# Point defects in crystals that contain vanadium: maximum atomic spin moment and gap between filled and empty levels

Here we consider 6 point defects in crystals that contain vanadium and report their maximum atomic spin moment and gap between filled and empty levels, which were calculated at the PBE level with CP2K. Before these calculations, the crystal structures had been relaxed with PBEsol.

| crystal | crystal structure | defect | max. spin moment of an atom (μB) | gap between filled and empty levels (eV) |
|---|---|---|---|---|
| Na3VO4 | I-42m | Mo-doped, +2.4% biaxial strain in the (001) plane, cell of 32 atoms | 0.8 | 0.39 |
| Ta2NbVO10 | Pm | 5% N | 0.8 | 1.07 |
| NbVO5 | Cc | Cl-doped, cell of 28 atoms | 0.8 | 0.48 |
| CaV2O6 | C2/m | H interstitial, cell of 28 atoms | 0.8 | 0.28 |
| Mg3VN3 | Cmcm | S-doped, cell of 28 atoms | 0.9 | 0.00 |
| K2V2MnO7 | P-42_1m | V vacancy, cell of 23 atoms | 4.3 | 0.00 |

A larger gap between filled and empty levels generally goes along with a smaller maximum atomic spin moment in this set.